**Formation energy, mean nearest-neighbour distance and density in crystals of three elements, computed values**

The table lists 9 crystals of three elements. For each one it gives the formation energy, mean nearest-neighbour distance and density. All values were calculated with SevenNet-0 in SevenNet.

| crystal | structure | formation energy (eV/atom) | mean nearest-neighbour distance (Å) | density (g/cm³) |
|---|---|---|---|---|
| TiHgN2 | P3m1 | −0.324 | 1.9539 | 7.708 |
| Al4CuPt | I422 | −0.523 | 2.6033 | 6.465 |
| Pd4SiGe | Pmn2_1 | −0.611 | 2.4716 | 9.682 |
| Ca2Pd3Ge | R-3m | −0.806 | 2.7566 | 6.837 |
| ScInN2 | P4/nmm | −0.829 | 2.2645 | 6.378 |
| RbSnI3 | cubic perovskite | −1.032 | 3.3809 | 3.989 |
| MgSiN2 | Pna2_1 | −1.222 | 1.8361 | 3.077 |
| Ba3Ta2O8 | R-3m | −3.005 | 2.0525 | 6.332 |
| ZrTiO4 | Pnc2 | −3.203 | 1.9237 | 4.756 |

The density spans from 3.077 g/cm³ for MgSiN2 to 9.682 g/cm³ for Pd4SiGe. As a rule, a higher formation energy comes with a higher density. There may be exceptions. Compare RbSnI3 (formation energy −1.032 eV/atom, density 3.989 g/cm³) with Ba3Ta2O8 (formation energy −3.005 eV/atom, density 6.332 g/cm³). RbSnI3 has the higher formation energy, yet the lower density.